The table lists the volume per atom and formation energy of 13 crystals of space group Pmn2_1, as calculated with PET-MAD-S 1.6 in UPET 0.3.1.

| crystal | volume per atom (Å³) | formation energy (eV/atom) |
|---|---|---|
| Si2GeC | 14.741 | 0.157 |
| GaBSbN | 14.756 | 0.026 |
| MoTeSe | 21.738 | -0.250 |
| OsSbP | 18.251 | -0.276 |
| GaBAsN | 12.519 | -0.313 |
| RuTeSe | 20.770 | -0.447 |
| GaBPN | 11.661 | -0.508 |
| ZrIrSi2 | 15.379 | -0.783 |
| IrPS | 15.726 | -0.836 |
| Zr2AlP | 17.948 | -0.998 |
| Mg2GaAgS4 | 22.223 | -1.166 |
| Nb4CN3 | 10.863 | -1.173 |
| Mg2TeSe | 29.865 | -1.260 |

The formation energy ranges from -1.260 eV/atom for Mg2TeSe to 0.157 eV/atom for Si2GeC. In this set, the volume per atom and the formation energy appear to be unrelated. The mean formation energy is -0.265 eV/atom for the 3 crystals that contain boron and -0.703 eV/atom for all others. A steady rise of the formation energy is found down the group in the series GaBPN -0.508 eV/atom, GaBAsN -0.313 eV/atom, GaBSbN 0.026 eV/atom.